**Lattice parameter c, density and lattice parameter b of crystals of space group Ccce**

The table lists lattice parameter c, density and lattice parameter b for 11 crystals of space group Ccce, calculated with PBEsol in GPAW 26.7.0.

| crystal | c (Å) | density (g/cm³) | b (Å) |
|---|---|---|---|
| Al4Co | 5.46 | 3.411 | 10.9134 |
| Al4Cu | 5.52 | 3.433 | 10.8728 |
| Al4Pt | 5.50 | 5.744 | 11.5898 |
| PtSi4 | 5.57 | 6.729 | 9.7896 |
| Ga4Ag | 5.61 | 7.018 | 11.9603 |
| In4Cu | 6.15 | 7.747 | 11.8928 |
| PdSn4 | 6.40 | 8.238 | 11.4111 |
| AuSn4 | 6.51 | 8.998 | 11.7527 |
| In4Au | 6.36 | 9.083 | 11.7627 |
| PtSn4 | 6.38 | 9.524 | 11.4074 |
| PtPb4 | 6.66 | 12.687 | 12.0891 |

- Where the lattice parameter c is larger, the density is usually higher too.
- The trend breaks for PdSn4 and In4Au. Although the lattice parameter c of PdSn4 is larger, at 6.40 Å against 6.36 Å, its density of 8.238 g/cm³ is lower than the 9.083 g/cm³ of In4Au.
- The density is highest for PtPb4 at 12.687 g/cm³ and lowest for Al4Co at 3.411 g/cm³.
- The 3 crystals that contain aluminium have a mean density of 4.196 g/cm³, the others one of 8.753 g/cm³.